**Density of states near the Fermi level and maximum atomic spin moment of point defects in crystals that contain cobalt**

For 8 point defects in crystals that contain cobalt, the density of states near the Fermi level and maximum atomic spin moment were calculated with revPBE using SIESTA and are given below. Relaxation of the crystal structures had been carried out with PBEsol before these calculations.

| crystal | crystal structure | defect | DOS within 0.4 eV of the Fermi level (states/eV per atom) | max. spin moment of an atom (μB) |
|---|---|---|---|---|
| Fe3CoNi4Pd4 | Pmm2 | 16.7% Mn | 0.791 | 3.27 |
| CoO | R-3m | Li-doped, cell of 28 atoms | 0.854 | 2.42 |
| Co | Fd-3m | Ag-doped, cell of 24 atoms | 1.152 | 1.77 |
| TaCo2 | P6_3/mmc | 12.5% Fe | 1.306 | 1.31 |
| Cd2Co3Ni3N2 | Pmmm | 25% O | 0.823 | 1.15 |
| Co3Sn2S2 | R-3m | S vacancy, cell of 27 atoms | 0.591 | 0.71 |
| TiNbCo4 | F-43m | Mo-doped, cell of 24 atoms | 1.470 | 0.41 |
| Al2CoAg | P4/mmm | Al-on-Co antisite, −2.4% biaxial strain in the (001) plane, cell of 32 atoms | 0.379 | 0.33 |

No clear relation between the density of states near the Fermi level and the maximum atomic spin moment is apparent in this table. With 1.470 states/eV per atom, the density of states near the Fermi level of Mo-doped TiNbCo4 is the highest in the table. That of the Al-on-Co antisite in Al2CoAg, 0.379 states/eV per atom, is the lowest.